# Calculated values of ionisation energy, mean nearest-neighbour distance, surface energy and minimum direct gap for films with (11-20) faces

For 16 films with (11-20) faces, the following table gives the ionisation energy, mean nearest-neighbour distance, surface energy and minimum direct gap. These values come from calculations with PBEsol, carried out in GPAW.

| crystal | crystal structure | film | ionisation energy (eV) | mean nearest-neighbour distance (Å) | surface energy (J/m²) | minimum direct gap (eV) |
|---|---|---|---|---|---|---|
| NbCuO3(11-20) | R-3c | 5.1 Å | 5.8 | 1.863 | 0.75 | 1.80 |
| CuScO2(11-20) | P6_3/mmc | 8.0 Å | 4.2 | 1.882 | 1.14 | 2.13 |
| MgSnN2(11-20) | R3m | 5.1 Å | 5.0 | 1.992 | 1.50 | 0.28 |
| Si3Ge2C(11-20) | P3m1 | 3.6 Å | 4.9 | 2.083 | 0.59 | 0.69 |
| BeGeAs2(11-20) | P3m1 | 7.6 Å | 5.2 | 2.262 | 0.74 | 1.02 |
| CaBe2As2(11-20) | P-3m1 | 7.7 Å | 4.1 | 2.363 | 0.76 | 1.79 |
| K2Be2AsP(11-20) | P-6m2 | 5.7 Å | 4.0 | 2.419 | 0.65 | 1.62 |
| CdSnP2(11-20) | P3m1 | 4.2 Å | 5.6 | 2.439 | 0.44 | 1.70 |
| Ga3SbAs2(11-20) | P3m1 | 4.1 Å | 5.1 | 2.451 | 0.49 | 1.53 |
| NaS(11-20) | P6_3/mmc | 8.9 Å | 4.0 | 2.452 | 0.42 | 1.38 |
| AlGaInAs3(11-20) | P3m1 | 10.3 Å | 5.1 | 2.477 | 0.64 | 1.08 |
| HgCdSe2(11-20) | P3m1 | 6.5 Å | 5.7 | 2.592 | 0.26 | 1.40 |
| SnPbTeS(11-20) | R3m | 4.3 Å | 4.7 | 2.715 | 0.23 | 1.34 |
| PbS(11-20) | NiAs type | 12.2 Å | 4.3 | 2.785 | 0.37 | 0.63 |
| SnPbTeSe(11-20) | R3m | 8.8 Å | 4.6 | 2.838 | 0.32 | 0.78 |
| K4TeSe(11-20) | R-3m | 11.1 Å | 3.8 | 3.262 | 0.23 | 1.89 |

The minimum direct gap ranges from 0.28 eV for MgSnN2(11-20) up to 2.13 eV for CuScO2(11-20), so these two crystals mark the smallest and the largest minimum direct gap in the table. Knowing the mean nearest-neighbour distance of a crystal in this table tells us little about its minimum direct gap, since the two are not related in any evident way.